## Table of volume per atom and density for crystals that contain manganese

Calculated volume per atom and density of 16 crystals that contain manganese. Method CHGNet 0.3.0, program the chgnet package. The mean atomic mass is not a calculated result. It follows from the formula.

| crystal | structure | mean atomic mass (u) | volume per atom (Å³) | density (g/cm³) |
|---|---|---|---|---|
| BaMnSb2 | I4/mmm | 108.9 | 30.559 | 5.920 |
| SrMnSn | P4/nmm | 87.1 | 28.308 | 5.109 |
| Mn2ZnAu | P4/mmm | 93.1 | 15.744 | 9.815 |
| MnPd2Ge | Heusler | 85.1 | 15.210 | 9.291 |
| MnFePd6 | Fm-3m | 93.7 | 14.906 | 10.434 |
| MnZn | CsCl type | 60.2 | 13.970 | 7.151 |
| NaVMnF6 | P4_2nm | 27.0 | 13.455 | 3.330 |
| Mn2InBiO6 | R3 | 53.0 | 12.598 | 6.981 |
| Mn3Fe3Ge2 | P-6m2 | 59.7 | 12.011 | 8.254 |
| MnFeCoNi | P4mm | 57.1 | 11.803 | 8.033 |
| NbMnO4 | P2/c | 35.3 | 11.470 | 5.111 |
| MnAlFe2 | Heusler | 48.4 | 11.346 | 7.084 |
| Li2MnF6 | P-31c | 20.3 | 10.959 | 3.078 |
| Mn2AlO4 | I4_1/amd | 28.7 | 10.957 | 4.348 |
| LiMnO2 | Pmmn | 23.5 | 9.709 | 4.014 |
| MnCoB2 | Pmn2_1 | 33.9 | 8.040 | 6.996 |

Of all entries, BaMnSb2 has the largest volume per atom and MnCoB2 the smallest volume per atom, with 30.559 Å³ and 8.040 Å³. Mostly, a crystal with a higher mean atomic mass also has a larger volume per atom. Against the trend, MnAlFe2 has a higher mean atomic mass than NaVMnF6, 48.4 u against 27.0 u, while its volume per atom of 11.346 Å³ is smaller than the 13.455 Å³ of NaVMnF6.